Transverse speed of sound, shear modulus, elastic constant C11 and mean nearest-neighbour distance of crystals of space group R-3m that contain sulfur, calculated values

Calculations with PET-OMat-S in UPET supply the transverse speed of sound, shear modulus, elastic constant C11 and mean nearest-neighbour distance of the 8 crystals of space group R-3m that contain sulfur shown below.

| crystal | transverse speed of sound (km/s) | shear modulus (GPa) | C11 (GPa) | mean nearest-neighbour distance (Å) |
|---|---|---|---|---|
| Li2Cr3SO8 | 4.2 | 67 | 197.81 | 1.8823 |
| AuIrS2 | 1.9 | 35 | 155.28 | 2.3350 |
| In2TeS | 1.5 | 13 | 68.74 | 2.9560 |
| LiAlS2 | 4.2 | 44 | 157.99 | 2.4795 |
| Hf2Ni3S2 | 2.3 | 51 | 189.34 | 2.3498 |
| Pb5SeS4 | 1.9 | 26 | 80.02 | 3.0155 |
| NiAuS2 | 1.9 | 27 | 100.84 | 2.3027 |
| Al2TeS | 2.4 | 25 | 91.79 | 2.7242 |

A tendency is apparent: the mean nearest-neighbour distance is mostly smaller in those crystals where the elastic constant C11 is higher. An exception is found in LiAlS2 and NiAuS2. The elastic constant C11 of LiAlS2 is higher (157.99 GPa against 100.84 GPa), but its mean nearest-neighbour distance, at 2.4795 Å, is larger than that of NiAuS2, at 2.3027 Å.